**Crystals of space group P-4m2: elastic constant C33 and volume per atom**

This table collects calculated elastic constant C33 and volume per atom for 7 crystals of space group P-4m2, obtained with PET-MAD-S 1.6 in UPET.

```
crystal      C33 (GPa)  volume per atom (Å³)
Ca3Zr3In2N2        163                  20.3
Co2IN              141                  15.9
NaCuSnN2            92                  15.4
Al2GaInSb4          70                  30.7
La2InAgSb4          67                  28.1
MgCdSe2             59                  27.5
GePb3               51                  36.6
```

The elastic constant C33 and the volume per atom tend to move in opposite directions: a higher elastic constant C33 usually goes with a smaller volume per atom. An exception is Ca3Zr3In2N2, whose elastic constant C33 of 163 GPa is higher than that of NaCuSnN2 (92 GPa), while its volume per atom, 20.3 Å³, is larger than that of NaCuSnN2, 15.4 Å³.

Likewise, Al2GaInSb4 has a higher elastic constant C33 than MgCdSe2 (70 GPa and 59 GPa), while its volume per atom is larger, with 30.7 Å³ compared with 27.5 Å³. The largest volume per atom belongs to GePb3, at 36.6 Å³, while NaCuSnN2 has the smallest, at 15.4 Å³.